## Static permittivity and Debye temperature in a set of crystals of space group I-4m2

We calculated the static permittivity and Debye temperature of 13 crystals of space group I-4m2 with LDA in VASP 6.6.1, and the table collects the results.

<table>
<tr><th>crystal</th><th>static relative permittivity</th><th>elastic Debye temperature (K)</th></tr>
<tr><td>Al3AsP2</td><td>10.8</td><td>474.7</td></tr>
<tr><td>Al3As2P</td><td>11.1</td><td>425.5</td></tr>
<tr><td>HfGeO4</td><td>11.4</td><td>427.4</td></tr>
<tr><td>LuTaSi2O8</td><td>11.9</td><td>594.2</td></tr>
<tr><td>YTaSi2O8</td><td>11.9</td><td>633.8</td></tr>
<tr><td>ZrGeO4</td><td>12.2</td><td>480.1</td></tr>
<tr><td>ScTaSi2O8</td><td>12.8</td><td>697.4</td></tr>
<tr><td>HfSiO4</td><td>13.4</td><td>495.8</td></tr>
<tr><td>TaNbB2O8</td><td>14.8</td><td>802.7</td></tr>
<tr><td>SnSiO4</td><td>16.5</td><td>553.1</td></tr>
<tr><td>ScTaO4</td><td>26.2</td><td>430.5</td></tr>
<tr><td>Hf2SiSnO8</td><td>32.1</td><td>455.9</td></tr>
<tr><td>LuTaO4</td><td>39.6</td><td>332.3</td></tr>
</table>

The highest static permittivity belongs to LuTaO4, at 39.6. The lowest belongs to Al3AsP2, at 10.8. The Debye temperature and the static permittivity vary here without a clear connection. With Debye temperatures of 427.4 K and 430.5 K, HfGeO4 and ScTaO4 are almost equal in this respect. Their static permittivities, 11.4 and 26.2, are not.